## Elastic constant C44, volume per atom and transverse speed of sound for a set of crystals that contain molybdenum

The following 15 crystals that contain molybdenum are listed with their elastic constant C44, volume per atom and transverse speed of sound, as calculated with PET-OMat-S in the program UPET.

\begin{tabular}{lrrrr}
\hline
crystal & structure & C44 (GPa) & volume per atom (Å³) & transverse speed of sound (km/s) \\
\hline
ZrMoTe8 & P422 & 12 & 30.5 & 1.7 \\
Au7Mo & Fm-3m & 20 & 17.9 & 0.9 \\
Mo3Te & Fm-3m & 25 & 16.9 & 1.6 \\
Al9CdCoMo & P-6m2 & 19 & 16.7 & 2.1 \\
TaMo2 & P4/mmm & 68 & 16.5 & 2.6 \\
TaPt2Mo5 & P-4m2 & 52 & 16.0 & 2.3 \\
TiMo8 & I4/mmm & 81 & 15.8 & 3.2 \\
Ba2MnMoO6 & Fm-3m & 72 & 14.2 & 3.1 \\
CoNiMoSi3 & R3m & 77 & 13.7 & 3.2 \\
TaVMoC2 & R3m & 115 & 11.6 & 3.6 \\
Zr2MoN3 & P-3m1 & 172 & 11.4 & 3.4 \\
VMoSi2C4 & P3m1 & 57 & 11.3 & 4.3 \\
Li4MoO4 & I4/m & 26 & 10.6 & 3.2 \\
Li12CrMoN8 & P-4m2 & 65 & 9.6 & 5.1 \\
Cr4W3MoN8 & P-3m1 & 253 & 9.3 & 4.2 \\
\hline
\end{tabular}

Among these crystals, the volume per atom is largest for ZrMoTe8 and smallest for Cr4W3MoN8, at 30.5 Å³ and 9.3 Å³ respectively. The volume per atom and the transverse speed of sound broadly move in opposite directions: where the volume per atom is larger, the transverse speed of sound is mostly lower. One counterexample is TaVMoC2, whose volume per atom of 11.6 Å³ is larger than that of Li4MoO4 (10.6 Å³), although its transverse speed of sound, 3.6 km/s, is higher than the 3.2 km/s of Li4MoO4. A mean volume per atom of 10.1 Å³ is found for the 3 crystals that contain nitrogen, against 16.0 Å³ for all other entries.